### Calculated mean nearest-neighbour distance and surface energy of films with (11-20) faces

In what follows, 16 films with (11-20) faces are compared by their mean nearest-neighbour distance and surface energy, all calculated with MACE-MPA-0 in MACE.

```
crystal	crystal structure	film	mean nearest-neighbour distance (Å)	surface energy (J/m²)
InBP2(11-20)	R3m	5.5 Å	2.09	0.1
TiAl(11-20)	WC type	4.3 Å	2.68	1.6
HfNbCN(11-20)	P-6m2	3.7 Å	2.09	1.9
In2CO(11-20)	P3m1	5.6 Å	2.14	0.9
GaInSbP(11-20)	R3m	4.3 Å	2.48	0.3
CoCuSbAs(11-20)	P3m1	3.8 Å	2.36	0.6
Ti(11-20)	P6/mmm	11.3 Å	2.67	1.8
RbYS2(11-20)	R-3m	4.1 Å	2.79	0.4
MgCd2Te2Se(11-20)	P3m1	4.5 Å	2.67	0.2
TaNbC2(11-20)	P-6m2	4.6 Å	2.14	2.3
Ga2AsN(11-20)	P3m1	7.2 Å	2.10	0.2
ScGaN2(11-20)	R3m	9.9 Å	1.96	1.2
Ga4SbAsP2(11-20)	R3m	4.1 Å	2.38	0.5
Bi(11-20)	R-3m	4.6 Å	3.08	0.2
MgGaInO4(11-20)	R3m	5.0 Å	1.97	1.1
ZrHfC2(11-20)	P-6m2	8.3 Å	2.24	3.0
```

No clear connection between the surface energy and the mean nearest-neighbour distance appears in these data.